We collect here the density of states near the Fermi level and mean nearest-neighbour distance of 14 crystals of space group Pm that contain copper. Each value was computed with PBEsol using VASP.

```
crystal       DOS within 0.2 eV of the Fermi level (states/eV per atom)  mean nearest-neighbour distance (Å)
Cu2Ag3AuSn2                                                        0.27                                 2.76
CuAg3Au2Sn2                                                        0.27                                 2.83
Cu2Ag3PdSn2                                                        0.31                                 2.75
CuAg5Bi2                                                           0.33                                 2.82
NiCu5Sn2                                                           0.34                                 2.58
InCuAgSn                                                           0.35                                 2.70
In5Cu3                                                             0.35                                 2.63
Al5Ni2Cu                                                           0.36                                 2.47
NiCu4Ag                                                            0.39                                 2.49
NiCu2Sn                                                            0.45                                 2.58
Ti2Al5CoCuIr                                                       0.52                                 2.54
ZnCdCu2O4                                                          0.76                                 1.97
Co2Cu3Ag                                                           0.81                                 2.50
Ti2CoCu                                                            0.96                                 2.53
```

Al5Ni2Cu and Co2Cu3Ag have nearly the same mean nearest-neighbour distance, 2.47 Å and 2.50 Å. Their densities of states near the Fermi level differ clearly, at 0.36 states/eV per atom and 0.81 states/eV per atom. Crystals with a larger mean nearest-neighbour distance tend to have a lower density of states near the Fermi level. Ti2Al5CoCuIr runs against this tendency when compared with Al5Ni2Cu. Its mean nearest-neighbour distance is larger, with 2.54 Å as opposed to 2.47 Å. Its density of states near the Fermi level, however, is higher, with 0.52 states/eV per atom as opposed to 0.36 states/eV per atom. A further exception is Ti2CoCu, which has a larger mean nearest-neighbour distance than NiCu4Ag (2.53 Å against 2.49 Å). Its density of states near the Fermi level, however, is higher, at 0.96 states/eV per atom against 0.39 states/eV per atom. A mean density of states near the Fermi level of 0.76 states/eV per atom is found for the 3 crystals that contain cobalt. The other crystals give a mean of 0.38 states/eV per atom.